**Calculated Debye temperature, bulk modulus and mean nearest-neighbour distance of crystals of space group P-31m**

Using the unnamed code at the PBEsol level, we calculated the Debye temperature, bulk modulus and mean nearest-neighbour distance of 17 crystals of space group P-31m. The table summarizes the results. Mean atomic masses follow from the composition and are not outputs of the calculations.

```
crystal     elastic Debye temperature (K)  bulk modulus (GPa)  mean atomic mass (u)  mean nearest-neighbour distance (Å)
Mn2FeAs6C6                          147.5                  25                 45.82                                 1.86
MgZn5Te6                            148.9                  60                 93.07                                 2.84
MgPb2Br6                            153.2                  32                102.01                                 2.76
MgNi5Te6                            244.8                  99                 90.28                                 2.64
Y6O                                 279.2                  54                 78.49                                 2.41
Ag2Pd7                              295.0                 183                106.74                                 2.75
SrBi2O6                             300.0                  79                 66.84                                 2.17
SrSb2O6                             402.1                  97                 47.46                                 2.06
Ni2Cu7                              405.9                 183                 62.47                                 2.49
W2N                                 411.6                 359                127.23                                 2.06
Ta6CN2                              427.7                 297                125.08                                 2.15
Ni2Rh7                              491.0                 277                 93.08                                 2.60
FeCo8Ni3                            525.8                 235                 58.62                                 2.45
Co7Ni2                              542.0                 241                 58.88                                 2.44
Mo2N                                554.3                 323                 68.64                                 2.06
Mn2ZnO6                             581.4                 163                 30.14                                 1.86
Cr2N                                747.3                 316                 39.33                                 1.90
```

At the extremes of Debye temperature lie Cr2N, with 747.3 K, and Mn2FeAs6C6, with 147.5 K. In most cases, the Debye temperature is higher where the bulk modulus is higher. Compared with Mn2ZnO6, W2N has a higher bulk modulus, 359 GPa against 163 GPa, and nevertheless a lower Debye temperature, 411.6 K against 581.4 K. The 3 crystals that contain magnesium have a mean Debye temperature of 182.3 K, the others one of 436.5 K. The Debye temperature drops steadily as one element descends its group: Cr2N 747.3 K, Mo2N 554.3 K, W2N 411.6 K.